# Crystals of three elements: mean nearest-neighbour distance and elastic constant C13

Each row of the table is one of 14 crystals of three elements. The columns give the mean nearest-neighbour distance and elastic constant C13 from EAM calculations. LAMMPS was used for all of them.

\begin{tabular}{lrr}
\hline
crystal & mean nearest-neighbour distance (Å) & C13 (GPa) \\
\hline
TaW2Mo2 (I4/mmm) & 2.75 & 190.9 \\
Fe2Co3Pt3 (R3m) & 2.56 & 128.0 \\
Al2Co5Pt (R-3m) & 2.48 & 120.8 \\
Fe2Co5Pd3 (P3m1) & 2.53 & 112.7 \\
Co2Ni3Pd (P3m1) & 2.50 & 106.7 \\
Co3Cu4Pt (P3m1) & 2.51 & 99.3 \\
Co5CuAg6 (P3m1) & 2.63 & 93.6 \\
TiTaCo (P3m1) & 2.67 & 88.1 \\
Al6CoPt3 (P3m1) & 2.55 & 87.7 \\
CoCu2Ag (R-3m) & 2.56 & 85.8 \\
NiCu2Ag (P-3m1) & 2.56 & 83.4 \\
Al3Cu4Ag3 (P3m1) & 2.69 & 77.8 \\
AlCu2Ag (R-3m) & 2.61 & 63.6 \\
Co3Ni3Cu2 (R-3m) & 2.45 & 55.9 \\
\hline
\end{tabular}

In this table, knowing the elastic constant C13 of a crystal tells us little about its mean nearest-neighbour distance. The highest elastic constant C13 in the table is that of TaW2Mo2. The lowest is that of Co3Ni3Cu2.